For 12 crystals of space group Pmn2_1 that contain arsenic, the formation energy, shear modulus and lattice parameter a were calculated with PET-OMAD-S using UPET, and the results are collected below.

| crystal | formation energy (eV/atom) | shear modulus (GPa) | a (Å) |
|---|---|---|---|
| TaNb2VAs2P2 | -0.84 | 93.8 | 3.36 |
| Ti2AlPt2As | -0.81 | 62.4 | 3.85 |
| ScVGaAs | -0.53 | 57.4 | 3.73 |
| WBiAs | 0.40 | 55.3 | 3.11 |
| Ga2AsP | -0.35 | 40.5 | 3.91 |
| Al3AsP2 | -0.52 | 40.3 | 3.92 |
| Al2AsP | -0.50 | 38.8 | 3.94 |
| InPd2As | -0.46 | 35.8 | 3.54 |
| InPt2As | -0.38 | 35.6 | 3.66 |
| AlGa2SbAs2 | -0.26 | 35.1 | 4.11 |
| In2AsP | -0.20 | 27.1 | 4.23 |
| CuAgAs2S2 | -0.11 | 17.4 | 3.82 |

A higher formation energy tends to come with a lower shear modulus in this table. WBiAs and InPt2As go against this: WBiAs has a formation energy of 0.40 eV/atom and InPt2As one of -0.38 eV/atom, but the shear modulus is 55.3 GPa for WBiAs and 35.6 GPa for InPt2As, so that of WBiAs is higher.

Whether all of these crystals can be made is not something these calculations show. A few of them exist only on paper.